Computed transverse speed of sound and mean nearest-neighbour distance, crystals that contain erbium

Calculated transverse speed of sound and mean nearest-neighbour distance for 9 crystals that contain erbium are tabulated here. Method: MACE-MPA-0, program: MACE.

```
crystal,transverse speed of sound (km/s),mean nearest-neighbour distance (Å)
ErBi2ClO4 (P4/mmm),1.92,2.4096
ErWO4 (Cmmm),2.97,2.0358
ErLu (WC type),1.65,3.4291
ErCoAuB2 (I-4m2),2.56,2.1954
ErScP2O8 (I-4m2),3.69,1.6720
ErNbO4 (Cmmm),3.40,2.0468
ErNbO2 (R-3m),3.31,2.3025
CsErSe4 (P4/nbm),1.74,2.7471
CsErSe3S (Aem2),1.80,2.6663
```

As a rule, though not without exceptions, a crystal with a higher transverse speed of sound has a smaller mean nearest-neighbour distance. Not every pair follows this. For ErNbO4 the transverse speed of sound is 3.40 km/s, for ErWO4 it is 2.97 km/s, yet the mean nearest-neighbour distance of ErNbO4, at 2.0468 Å, is larger than the 2.0358 Å of ErWO4. Of all entries, ErLu has the largest mean nearest-neighbour distance at 3.4291 Å, while ErScP2O8 has the smallest at 1.6720 Å.